Defect formation energy, maximum shift of a host atom and outward shift of the neighbours of point defects in crystals that contain titanium

The table lists 14 point defects in crystals that contain titanium with their defect formation energy, maximum shift of a host atom and outward shift of the neighbours. We calculate all values with PBEsol in the unnamed code.

| crystal | crystal structure | defect | defect formation energy (eV) | max. shift of a host atom (Å) | mean outward shift of neighbours (Å) |
|---|---|---|---|---|---|
| Ti | P6/mmm | Ti vacancy (14-fold site), cell of 35 atoms | 3.3 | 0.01 | 0.007 |
| CaTiO3 | cubic perovskite | Ti-on-Ca antisite, cell of 40 atoms | 4.6 | 0.04 | −0.039 |
| TiTaSi4 | Amm2 | Ta-on-Ti antisite, cell of 30 atoms | 1.0 | 0.04 | 0.031 |
| Ti3NbSi4 | Pmmm | Nb-on-Ti antisite (next to 8 Si and 4 Ti), cell of 32 atoms | 0.4 | 0.04 | 0.025 |
| TiNbAl2Ru4 | R-3m | Nb-on-Al antisite, cell of 32 atoms | 0.5 | 0.06 | −0.011 |
| Ti2AlN | Cmcm | N vacancy, −0.5% biaxial strain in the (10-10) plane, cell of 31 atoms | 5.0 | 0.06 | 0.052 |
| Ti2Pt2SiGe | P-4m2 | Ti vacancy (site 1 of 2), −0.75% biaxial strain in the (001) plane, cell of 47 atoms | 4.6 | 0.09 | −0.085 |
| Ti3CoNi4Si4 | Pm | Ni vacancy (site 4 of 4), cell of 23 atoms | 2.6 | 0.09 | −0.017 |
| TiNbB2 | Amm2 | B vacancy (site 2 of 2), cell of 27 atoms | 3.5 | 0.15 | 0.150 |
| ZrHfTiGeO8 | I-4 | Zr-on-Ge antisite, cell of 60 atoms | −4.3 | 0.19 | 0.189 |
| LiTi2O4 | spinel | Ti vacancy, cell of 27 atoms | 3.5 | 0.25 | 0.180 |
| TiSi3O8 | P2/m | Ti vacancy, cell of 47 atoms | 13.5 | 0.27 | 0.069 |
| Ti3VO8 | Cmmm | Ti vacancy (site 1 of 2), cell of 23 atoms | 10.6 | 0.30 | 0.143 |
| Ba2ZrTiO6 | P4mm | O vacancy (next to 1 Ti), cell of 29 atoms | 5.6 | 0.40 | 0.396 |

The maximum shift of a host atom ranges from 0.01 Å for the Ti vacancy in Ti to 0.40 Å for the O vacancy in Ba2ZrTiO6. The maximum shift of a host atom and the outward shift of the neighbours tend to rise together. A larger maximum shift of a host atom usually goes with a larger outward shift of the neighbours. An exception is the Ti vacancy in Ti2Pt2SiGe against the Ta-on-Ti antisite in TiTaSi4: the Ti vacancy in Ti2Pt2SiGe has the larger maximum shift of a host atom of the two (0.09 Å against 0.04 Å), yet its outward shift of the neighbours of −0.085 Å is smaller than that of the Ta-on-Ti antisite in TiTaSi4 (0.031 Å).